## Minimum direct gap, electron affinity and ionisation energy for a set of films with (001) faces that contain oxygen

Listed below are 10 films with (001) faces that contain oxygen, each with its minimum direct gap, electron affinity and ionisation energy, all calculated with WC as implemented in SIESTA. Relaxation of the crystal structures was carried out in advance with PBEsol.

| crystal | crystal structure | film | minimum direct gap (eV) | electron affinity (eV) | ionisation energy (eV) |
|---|---|---|---|---|---|
| Na2SO4(001) | Fddd | 9.3 Å | 5.028 | 1.78 | 6.80 |
| ZrHfO4(001) | P2_1 | 5.2 Å | 3.563 | 0.96 | 4.35 |
| BaLa2HfO6(001) | P2_1/c | 13.1 Å | 3.433 | 0.46 | 3.71 |
| SiGeN2O(001) | P2_1 | 19.2 Å | 3.062 | 3.61 | 6.43 |
| LiNbO3(001) | C2/c | 4.9 Å | 2.960 | 3.34 | 6.19 |
| ZrTiO4(001) | P2/c | 12.7 Å | 2.204 | 3.64 | 5.84 |
| HfTiO4(001) | P2/c | 10.1 Å | 2.188 | 3.69 | 5.88 |
| Sr2TiO4(001) | I4/mmm | 18.8 Å | 2.080 | 1.61 | 3.55 |
| MgTaNbO6(001) | P-42_1m | 9.2 Å | 1.786 | 5.67 | 7.46 |
| Al2Ga2GeO8(001) | C2/m | 15.2 Å | 1.370 | 5.40 | 6.76 |

At the extremes of the table are Na2SO4(001), whose minimum direct gap of 5.028 eV is the largest minimum direct gap listed, and Al2Ga2GeO8(001), whose minimum direct gap of 1.370 eV is the smallest minimum direct gap. Crystals with a larger minimum direct gap tend, on the whole, to have a smaller electron affinity. SiGeN2O(001) departs from this trend. Its minimum direct gap is larger than that of Sr2TiO4(001) (3.062 eV against 2.080 eV), yet its electron affinity is larger (3.61 eV against 1.61 eV).